## Change in volume per atom and distance to the site's neighbours for a set of point defects in crystals that contain indium

Here are the change in volume per atom and distance to the site's neighbours I calculated for 9 point defects in crystals that contain indium, using PBE as implemented in VASP 6.6.1.

<table>
<tr><th>crystal</th><th>crystal structure</th><th>defect</th><th>change in volume (%)</th><th>mean distance to neighbours (Å)</th></tr>
<tr><td>In7Sb5As2</td><td>R3m</td><td>14.3% Pb</td><td>2.930</td><td>2.8748</td></tr>
<tr><td>InSb</td><td>zinc blende</td><td>Si-doped, cell of 32 atoms</td><td>-0.961</td><td>2.6761</td></tr>
<tr><td>InAlSb2</td><td>R3m</td><td>S-doped, cell of 28 atoms</td><td>-0.883</td><td>2.6364</td></tr>
<tr><td>In4AsP3</td><td>P-43m</td><td>Si-doped, cell of 32 atoms</td><td>0.447</td><td>2.5864</td></tr>
<tr><td>Ga4In2As5P</td><td>Pm</td><td>Ge-doped, cell of 24 atoms</td><td>-0.702</td><td>2.5142</td></tr>
<tr><td>In5SbAs4</td><td>R3m</td><td>6.67% Fe</td><td>-2.033</td><td>2.4561</td></tr>
<tr><td>GaInN2</td><td>P3m1</td><td>Hg-doped, cell of 36 atoms</td><td>0.408</td><td>2.2587</td></tr>
<tr><td>Sc3In2N5</td><td>C2/m</td><td>Ti-doped, cell of 30 atoms</td><td>-1.901</td><td>2.1990</td></tr>
<tr><td>Ga3InO6</td><td>Cm</td><td>16.7% Pb</td><td>6.999</td><td>2.1876</td></tr>
</table>

Between the distance to the site's neighbours and the change in volume per atom I can see no clear relation in this table. A similar distance to the site's neighbours does not guarantee a similar change in volume per atom: Ti-doped Sc3In2N5 and Ga3InO6 with 16.7% Pb have distances to the site's neighbours of 2.1990 Å and 2.1876 Å but changes in volume per atom of -1.901 % and 6.999 %.